**Substitution energy and gap between filled and empty levels for point defects in crystals that contain boron**

The table below lists 6 point defects in crystals that contain boron with their substitution energy and gap between filled and empty levels. All values were calculated with PBE in ABINIT 10.8.3.

```
crystal    crystal structure                                                              defect  substitution energy (eV)  gap between filled and empty levels (eV)
AlGaB2N4                P3m1                                          Zn-doped, cell of 32 atoms                     1.662                                      0.00
BN                  wurtzite                                          Al-doped, cell of 48 atoms                     2.159                                      5.18
AlBN2                   P3m1                                          Pb-doped, cell of 36 atoms                     8.812                                      0.25
AlGa4B3N8               Pmm2                                          Ge-doped, cell of 32 atoms                     2.572                                      0.00
AlBP2                   P3m1                                          Sc-doped, cell of 36 atoms                     0.194                                      0.42
GaBP2                    R3m  Zn-doped, +1% biaxial strain in the (0001) plane, cell of 28 atoms                     0.535                                      0.00
```

Averaged over the 3 crystals that contain gallium, the gap between filled and empty levels is 0.00 eV, compared with 1.95 eV for the rest. In this table there is no clear relation between gap between filled and empty levels and substitution energy. The defects are neutral, and their energies are for atoms exchanged with the pure elements.